This table holds elastic constant C12, Debye temperature and minimum optical phonon frequency for 13 crystals that contain indium. The values come from SevenNet-0 calculations in SevenNet.

| crystal | structure | C12 (GPa) | elastic Debye temperature (K) | min. optical phonon at Γ (cm⁻¹) |
|---|---|---|---|---|
| ScAlIn2O6 | R3 | 141.56 | 517.2 | 133.82 |
| AlInO3 | R-3 | 138.27 | 543.5 | 129.63 |
| ZrInCN | P4/mmm | 134.13 | 522.4 | 115.76 |
| Zn2AlIn3O8 | R-3m | 111.20 | 438.0 | 71.51 |
| In2Os2O7 | Fd-3m | 130.51 | 397.8 | 61.25 |
| In5Ni4Cu | P4/m | 103.83 | 162.5 | 45.33 |
| In2Co | I4/mcm | 52.31 | 187.8 | 44.42 |
| GaIn3H12 | R-3m | 10.49 | 300.9 | 42.25 |
| AlGaIn3P5 | R3m | 44.77 | 300.2 | 41.84 |
| InSb | wurtzite | 30.34 | 155.5 | 37.41 |
| ScInCu2O4 | P312 | 80.89 | 344.6 | 33.71 |
| In7Au4Sb | R3m | 41.41 | 92.4 | 13.49 |
| In2TeS | R-3m | 51.58 | 105.9 | −109.60 |

Crystals with a higher minimum optical phonon frequency mostly have a higher Debye temperature. In5Ni4Cu runs against this: its minimum optical phonon frequency is higher than that of ScInCu2O4 (45.33 cm⁻¹ against 33.71 cm⁻¹), but its Debye temperature is lower (162.5 K against 344.6 K). Mean Debye temperature: 448.2 K for the 5 crystals that contain oxygen, 228.4 K for the rest. Where the table shows a negative phonon frequency, the mode is imaginary and the structure is not stable in this form.